The values in the table are the outward shift of the neighbours and maximum shift of a host atom of 14 point defects in crystals that contain oxygen, each calculated with MACE-MPA-0 in MACE.

```
crystal     crystal structure                                                                            defect  mean outward shift of neighbours (Å)  max. shift of a host atom (Å)
Lu2O3                    Ia-3                                        Lu vacancy (site 2 of 2), cell of 39 atoms                                 0.308                          0.324
Zn2Al3InO8                 Cm                                        Al vacancy (site 1 of 3), cell of 27 atoms                                 0.203                          0.387
LaCuO2                   R-3m            Cu vacancy, −1.5% biaxial strain in the (0001) plane, cell of 27 atoms                                 0.196                          0.196
MgZn3O4                  P3m1                                                      Mg vacancy, cell of 31 atoms                                 0.188                          0.331
Ta2O5                    C2/m                                         O vacancy (site 2 of 3), cell of 27 atoms                                 0.133                          0.361
BaSrTi2O6                Imm2                                         O vacancy (site 3 of 3), cell of 29 atoms                                 0.089                          0.130
WO3                    P4/nmm  O vacancy (next to 2 W), −1% biaxial strain in the (001) plane, cell of 31 atoms                                 0.081                          0.365
GeO2                 P4_2/mnm                                                       O vacancy, cell of 23 atoms                                 0.053                          0.194
Sc3InO                  Pm-3m                                                       O vacancy, cell of 34 atoms                                 0.012                          0.013
SiGe2SnO8                Cmmm                         O vacancy (next to 1 Ge, 1 Si and 1 Sn), cell of 23 atoms                                -0.007                          0.476
YAlIn2O6                   R3                                                In-on-Y antisite, cell of 40 atoms                                -0.048                          0.095
MgV2O6                   C2/m                                                       V vacancy, cell of 26 atoms                                -0.089                          1.107
Mg2Zn3O5                 Imm2                                         O vacancy (site 1 of 3), cell of 29 atoms                                -0.137                          0.321
HfSiO4               I4_1/amd                                                       O vacancy, cell of 35 atoms                                -0.193                          0.229
```

There was no obvious pattern connecting the maximum shift of a host atom to the outward shift of the neighbours in this set. Although the maximum shift of a host atom of the Lu vacancy in Lu2O3 (0.324 Å) was close to that of the O vacancy in Mg2Zn3O5 (0.321 Å), their outward shifts of the neighbours differed markedly, at 0.308 Å and -0.137 Å. The largest outward shift of the neighbours belonged to the Lu vacancy in Lu2O3 (0.308 Å), the smallest to the O vacancy in HfSiO4 (-0.193 Å).